Calculations with PBEsol in GPAW gave the electron affinity, minimum direct gap and surface energy of 7 films with (001) faces, which the table reports.

```
crystal    crystal structure    film  electron affinity (eV)  minimum direct gap (eV)  surface energy (J/m²)
NaBr(001)          rock salt   5.9 Å                   2.158                      4.4                    0.1
PbTe(001)          rock salt   9.7 Å                   3.782                      0.7                    0.3
BaH2(001)               Pnma   3.9 Å                   1.309                      2.5                    0.5
NaCl(001)          rock salt   8.4 Å                   1.653                      5.1                    0.2
TaNO(001)             P2_1/c   5.1 Å                   5.011                      1.9                    1.7
NaH(001)           rock salt  14.3 Å                   0.915                      3.9                    0.2
SnF2(001)         P2_12_12_1  16.3 Å                   2.326                      3.8                    0.2
```

Ordering the crystals by surface energy shows that the minimum direct gap is generally smaller where the surface energy is higher. The tendency does not hold for BaH2(001) compared with PbTe(001). Although the surface energy of BaH2(001) is higher, at 0.5 J/m² against 0.3 J/m², its minimum direct gap of 2.5 eV is larger than the 0.7 eV of PbTe(001). For the 3 crystals that contain sodium, the mean surface energy is 0.2 J/m². The remaining entries average 0.7 J/m².